### Films that contain gallium: ionisation energy, electron affinity and minimum direct gap

The table covers 7 films that contain gallium. Their ionisation energy, electron affinity and minimum direct gap were not measured but calculated, using HSE06@PBE as implemented in GPAW 26.7.0. The crystal structures had been relaxed with PBEsol before these calculations.

```
crystal	crystal structure	film	ionisation energy (eV)	electron affinity (eV)	minimum direct gap (eV)
Al2GaSb3(11-20)	–	9 Å, Sb at the surface	5.1	3.9	1.658
Ga2InAsP2(010)	Imm2	18.0 Å	5.4	4.2	1.637
GaP(10-10)	wurtzite	13.3 Å	5.6	3.6	2.213
GaInN2(11-20)	P3m1	10.1 Å	6.1	4.4	1.635
ZnGaPS(11-20)	R3m	5.7 Å	6.3	4.3	2.022
GaAgSe2(110)	I-42d	6.3 Å	6.4	4.2	2.232
GaInS3(010)	Cc	6.7 Å	7.1	4.5	2.667
```

Where the ionisation energy was higher, the minimum direct gap was mostly larger too. GaInN2(11-20) and Al2GaSb3(11-20) did not fit this. The ionisation energy of GaInN2(11-20) was higher (6.1 eV against 5.1 eV), but its minimum direct gap, 1.635 eV, was smaller than the 1.658 eV of Al2GaSb3(11-20). The minimum direct gap was largest for GaInS3(010) and smallest for GaInN2(11-20), with values of 2.667 eV and 1.635 eV.